## Calculated effective hole mass and minimum direct gap of sheets that contain molybdenum

This table contains 8 sheets that contain molybdenum and their effective hole mass and minimum direct gap, each calculated with GLLB-SC in GPAW 26.7.0. The calculations used structures previously relaxed with PBE+D3(BJ).

```
crystal,form,hole mass (mₑ),minimum direct gap (eV)
Mo2TeSeS2,2 layers,1.50,0.76
W2MoTeS5,2 layers,1.40,1.52
WMoSe4,2 layers,1.27,1.85
MoTeSe,3 layers,0.78,1.51
MoSe2,single layer,0.66,2.14
Mo2Se3S,single layer,0.63,2.19
MoS2,single layer,0.56,2.42
W2MoSe3S3,single layer,0.49,2.34
```

Of the crystals listed, MoS2 has the largest minimum direct gap (2.42 eV) and Mo2TeSeS2 the smallest minimum direct gap (0.76 eV). As a rule, though with exceptions, the crystals with a larger minimum direct gap have a smaller effective hole mass. The tendency does not hold for W2MoTeS5 and MoTeSe. Although W2MoTeS5 has the larger minimum direct gap, 1.52 eV compared with 1.51 eV, its effective hole mass of 1.40 mₑ is larger than the 0.78 mₑ of MoTeSe. Averaged over the 3 crystals that contain tellurium, the minimum direct gap is 1.26 eV, against 2.19 eV for the rest. W2MoTeS5 and MoTeSe have nearly the same minimum direct gap (1.52 eV and 1.51 eV), but their effective hole mass differs clearly: 1.40 mₑ against 0.78 mₑ.